### Crystals of space group P6/mmm: net spin moment per atom and degree of spin polarisation near the Fermi level

For 6 crystals of space group P6/mmm, the net spin moment per atom and degree of spin polarisation near the Fermi level were calculated with HSE06. The calculations were run in the unnamed code, and the results are collected in the table below. Each crystal structure had first been relaxed using PBEsol. The mean atomic mass requires no calculation of the crystal. It is fixed by the composition.

```
crystal   net moment per atom (μB)  degree of spin polarisation (%)  mean atomic mass (u)
Mn3CdGe2                       1.6                             50.3                 70.41
Mn3Ge2Pb                       1.5                             12.7                 86.21
Mn3ZnGe2                       1.5                              9.7                 62.58
Mn3Ge2Sn                       1.4                             17.9                 71.46
CrB2                           0.7                             28.2                 24.54
GaCo3Ge2                       0.2                             20.5                 65.30
```

The degree of spin polarisation near the Fermi level ranges from 9.7 % for Mn3ZnGe2 to 50.3 % for Mn3CdGe2. No clear trend connects the mean atomic mass with the degree of spin polarisation near the Fermi level here. The mean atomic mass hardly separates Mn3CdGe2 (70.41 u) from Mn3Ge2Sn (71.46 u). The degree of spin polarisation near the Fermi level does, with 50.3 % against 17.9 %.